The following table presents the electron affinity and ionisation energy of 10 films with (110) faces that contain tin, as calculated with PBE using the unnamed code.

| crystal | crystal structure | film | electron affinity (eV) | ionisation energy (eV) |
|---|---|---|---|---|
| SnO2(110) | rutile | 10.2 Å | 6.5 | 7.253 |
| SnSeS(110) | Imma | 13.5 Å | 5.3 | 5.832 |
| HfSnO4(110) | I4_1/amd | 9.6 Å | 5.2 | 7.154 |
| SnS2(110) | I-42d | 15.2 Å | 5.1 | 6.575 |
| SnSe2(110) | I-42d | 22.3 Å | 5.0 | 6.119 |
| Sn(110) | diamond | 11.8 Å, H-capped | 4.5 | 4.539 |
| HfTiNi2Sn2(110) | Pmn2_1 | 3.8 Å | 4.1 | 4.266 |
| GeSn(110) | zinc blende | 8.8 Å, H-capped | 4.0 | 4.544 |
| Sn4PbTe4Se(110) | I4mm | 6.4 Å | 3.5 | 4.123 |
| SnPb3Te3Se(110) | P4/mmm | 6.4 Å | 3.4 | 4.315 |

Among the crystals in the table, SnO2(110) has the highest ionisation energy, at 7.253 eV, and Sn4PbTe4Se(110) has the lowest ionisation energy, at 4.123 eV. The table shows a tendency for the ionisation energy to increase along with the electron affinity, such that crystals with a larger electron affinity mostly have a higher ionisation energy. SnSeS(110) and SnS2(110) do not follow the tendency. The electron affinity is 5.3 eV for SnSeS(110) and 5.1 eV for SnS2(110), so larger for SnSeS(110), while the ionisation energy of SnSeS(110) (5.832 eV) is lower than that of SnS2(110) (6.575 eV).